For 17 crystals of three elements, the table gives the density of states near the Fermi level and Fermi velocity as calculated with PBEsol. The calculations were run in GPAW with local orbitals. Unlike the other columns, the mean atomic mass needs no calculation, since it is fixed by the formula alone.

| crystal | mean atomic mass (u) | DOS within 0.2 eV of the Fermi level (states/eV per atom) | mean Fermi velocity (×10⁵ m/s) |
|---|---|---|---|
| AuSnBi (P3m1) | 174.89 | 0.5 | 10.751 |
| In2SbAs (Cm) | 106.58 | 0.4 | 8.875 |
| GeBiTe2 (P2/m) | 134.20 | 0.5 | 7.933 |
| CdSnSe2 (P4/mmm) | 97.27 | 0.2 | 7.283 |
| TiSiC2 (Pmm2) | 24.99 | 0.4 | 4.800 |
| Al2CoRu (Heusler) | 53.49 | 0.6 | 4.279 |
| TiVC2 (P-4m2) | 30.71 | 0.5 | 3.752 |
| MnFeCo2 (P4/mmm) | 57.16 | 0.6 | 3.502 |
| InAuTe2 (P3m1) | 141.75 | 0.2 | 3.304 |
| NbVN2 (P-6m2) | 42.97 | 0.3 | 3.253 |
| AlCoCu (half-Heusler) | 49.82 | 0.8 | 3.038 |
| BeFeCo2 (P4/mmm) | 45.68 | 0.6 | 2.967 |
| Mn2PBr (P3m1) | 55.19 | 0.6 | 2.057 |
| ZnCo2C (Heusler) | 48.81 | 0.7 | 1.967 |
| VCo2Sn (Heusler) | 71.88 | 1.2 | 1.516 |
| Mn2CdCo (F-43m) | 70.30 | 1.0 | 1.471 |
| Mn2PCl (P3m1) | 44.08 | 0.7 | 1.433 |

The Fermi velocity mostly runs against the density of states near the Fermi level, so that a higher density of states near the Fermi level tends to come with a lower Fermi velocity. InAuTe2 and AuSnBi are one counterexample. The density of states near the Fermi level of AuSnBi (0.5 states/eV per atom) is higher than that of InAuTe2 (0.2 states/eV per atom), but the Fermi velocity of AuSnBi (10.751 ×10⁵ m/s) is higher than that of InAuTe2 (3.304 ×10⁵ m/s). The two ends of the Fermi velocity column are AuSnBi, whose value of 10.751 ×10⁵ m/s is the highest, and Mn2PCl, whose value of 1.433 ×10⁵ m/s is the lowest.